Exercise: distance to the site's neighbours and change in volume per atom across point defects in crystals that contain hafnium

Here 18 point defects in crystals that contain hafnium are compared by their distance to the site's neighbours and change in volume per atom, each value calculated with CHGNet 0.3.0 as implemented in the chgnet package.

| crystal | crystal structure | defect | mean distance to neighbours (Å) | change in volume (%) |
|---|---|---|---|---|
| HfV2 | cubic Laves | Y-doped, cell of 24 atoms | 3.143 | 1.681 |
| Hf3Si2 | P4/mbm | 16.7% Zr | 2.791 | 0.849 |
| HfNbCN | P4/mmm | 25% P | 2.449 | 5.501 |
| HfTi3N4 | Cmmm | 16.7% Pb | 2.291 | 7.149 |
| Hf2TiNb3N6 | P3m1 | 4.17% O | 2.288 | 0.073 |
| ZrHf3O8 | P-4m2 | 8.33% Bi | 2.276 | 1.913 |
| ZrHfTiN3 | Imm2 | C-doped, cell of 30 atoms | 2.228 | 0.441 |
| Hf2TiC3 | P-3m1 | Mo-doped, cell of 24 atoms | 2.223 | -0.213 |
| HfTiCN | P4/mmm | 25% V, −1% biaxial strain in the (001) plane | 2.190 | -0.854 |
| HfTiC2 | P4/mmm | 25% Mn | 2.188 | -1.597 |
| HfMnO3 | R3c | Ga-doped, cell of 40 atoms | 2.097 | -0.289 |
| HfSn3O8 | C222 | Sb-doped, cell of 48 atoms | 2.036 | 0.242 |
| SrHf2PbO6 | I-42m | V-doped, cell of 40 atoms | 1.996 | -1.332 |
| Hf3TiO8 | P-43m | Ta-doped, cell of 48 atoms | 1.893 | 0.766 |
| ZrHfO4 | I4_1/a | Ti-doped, cell of 24 atoms | 1.890 | -0.074 |
| HfTi2GeO8 | P3 | 4.17% N | 1.887 | -0.785 |
| Zr3HfO8 | Pmm2 | V-doped, cell of 24 atoms | 1.869 | -0.865 |
| HfO2 | P4_2/nmc | 12.5% Co | 1.858 | -3.290 |

Of all entries, HfTi3N4 with 16.7% Pb shows the largest change in volume per atom (7.149 %), while HfO2 with 12.5% Co shows the smallest (-3.290 %). As a rule, though not without exceptions, a larger distance to the site's neighbours goes together with a larger change in volume per atom in this table. Against the tendency, Mo-doped Hf2TiC3 combines a larger distance to the site's neighbours than Ta-doped Hf3TiO8 (2.223 Å against 1.893 Å) with a change in volume per atom that is smaller (-0.213 % against 0.766 %).